**Calculated density, mean nearest-neighbour distance and band gap of crystals that contain lead**

The values in this table come from PBE calculations in VASP 6.6.1 and cover the density, mean nearest-neighbour distance and band gap of 9 crystals that contain lead. We take the mean atomic mass from the formula, not from the calculations.

```
crystal        structure  density (g/cm³)  mean nearest-neighbour distance (Å)  band gap (eV)  mean atomic mass (u)
Sn3PbO8             Cmmm            7.284                               2.1009           0.00                    58
Pb2Sb2O7           Fd-3m            7.990                               2.1345           0.00                    70
Pb3SeS2            P-3m1            7.543                               3.0253           0.47                   127
Li2GaPb           P4/mmm            6.208                               2.9349           0.00                    73
ZrNb2Pb3O9            Pm            8.203                               2.1533           0.00                    70
HfSi2PbN4O2           P1            5.935                               1.7931           1.48                    53
Ti2SnPb3O9            Pm            7.419                               2.0257           2.04                    65
Li2Pb        cubic Laves            5.764                               2.9864           0.00                    74
ZnPbSe2             P3m1            5.790                               2.6113           0.75                   108
```

Where the mean nearest-neighbour distance is larger, the mean atomic mass is mostly higher too. The tendency does not hold between Sn3PbO8 and Ti2SnPb3O9: the mean nearest-neighbour distance is 2.1009 Å for Sn3PbO8 and 2.0257 Å for Ti2SnPb3O9, but the mean atomic mass is 58 u for Sn3PbO8 and 65 u for Ti2SnPb3O9, so Sn3PbO8 has the lower mean atomic mass.

Of all entries, Pb3SeS2 reaches the largest mean nearest-neighbour distance (3.0253 Å), while HfSi2PbN4O2 shows the smallest (1.7931 Å). For Pb3SeS2 and Li2Pb, the mean atomic mass differs clearly (127 u and 74 u), although the mean nearest-neighbour distance is nearly the same (3.0253 Å and 2.9864 Å).